# Results for palladium-doped crystals: change in volume per atom, substitution energy and distance to the site's neighbours

For this sheet I ran MACE-MPA-0 calculations in MACE 0.3.16 on 8 palladium-doped crystals. The table gives the resulting change in volume per atom, substitution energy and distance to the site's neighbours.

| crystal | crystal structure | defect | change in volume (%) | substitution energy (eV) | mean distance to neighbours (Å) |
|---|---|---|---|---|---|
| Co | hcp | Pd-doped, cell of 36 atoms | 1.44 | 0.448 | 2.55 |
| Al5CuWMo | P4/mmm | Pd-doped, cell of 32 atoms | 1.32 | 0.113 | 2.71 |
| Ga2CuAgSe4 | I-4 | Pd-doped, cell of 32 atoms | 0.51 | 0.543 | 2.53 |
| CaRh2 | cubic Laves | Pd-doped, cell of 24 atoms | 0.40 | -0.386 | 2.73 |
| ThIr3B2 | P6/mmm | Pd-doped, cell of 36 atoms | 0.22 | 0.638 | 2.29 |
| SnS2 | Fd-3m | Pd-doped, cell of 24 atoms | -1.46 | 0.880 | 2.43 |
| HgS | zinc blende | Pd-doped, cell of 32 atoms | -1.77 | 0.826 | 2.40 |
| InSb | zinc blende | Pd-doped, cell of 32 atoms | -2.25 | 0.043 | 2.59 |

The substitution energy and the distance to the site's neighbours tend to move in opposite directions: where the substitution energy is higher, the distance to the site's neighbours is mostly smaller. Not every pair follows this. For Pd-doped SnS2 the substitution energy is 0.880 eV and for Pd-doped ThIr3B2 it is 0.638 eV, so Pd-doped SnS2 has the higher substitution energy, yet the distance to the site's neighbours of Pd-doped SnS2, 2.43 Å, is larger than that of Pd-doped ThIr3B2, 2.29 Å. The substitution energy ranges from -0.386 eV for Pd-doped CaRh2 up to 0.880 eV for Pd-doped SnS2.

The defect energies are for neutral defects, with atoms exchanged with the pure elements.